Calculated density of states near the Fermi level, surface energy and work function for films that contain platinum

Below are density of states near the Fermi level, surface energy and work function of 8 films that contain platinum. All values come from PBEsol calculations in the unnamed code.

| crystal | crystal structure | film | DOS within 0.2 eV of the Fermi level (states/eV per atom) | surface energy (J/m²) | work function (eV) |
|---|---|---|---|---|---|
| Pt3Ru2(10-11) | R-3m | 4.7 Å | 1.5 | 2.6 | 5.27 |
| NbPt8(001) | I4/mmm | 7.8 Å | 1.1 | 2.5 | 5.35 |
| Ni2Pt(001) | Immm | 15.5 Å | 1.6 | 2.4 | 4.67 |
| Mn2PtRuP2(100) | Pmn2_1 | 5.4 Å | 0.7 | 1.9 | 4.71 |
| AuPt(11-20) | WC type | 7.0 Å | 0.7 | 1.7 | 5.18 |
| Pt2SiGe(100) | Pmn2_1 | 9.1 Å | 0.4 | 1.5 | 4.94 |
| Pt2Si3(0001) | P6_3/mmc | 12.1 Å | 0.3 | 1.3 | 4.35 |
| Sc4GaPt3(11-20) | R-3m | 11.6 Å | 0.6 | 1.3 | 3.76 |

Where the work function is larger, the surface energy is mostly higher as well. One exception is AuPt(11-20) compared with Ni2Pt(001): its work function is larger (5.18 eV against 4.67 eV), but its surface energy is lower (1.7 J/m² against 2.4 J/m²). The work function is largest for NbPt8(001), at 5.35 eV, and smallest for Sc4GaPt3(11-20), at 3.76 eV.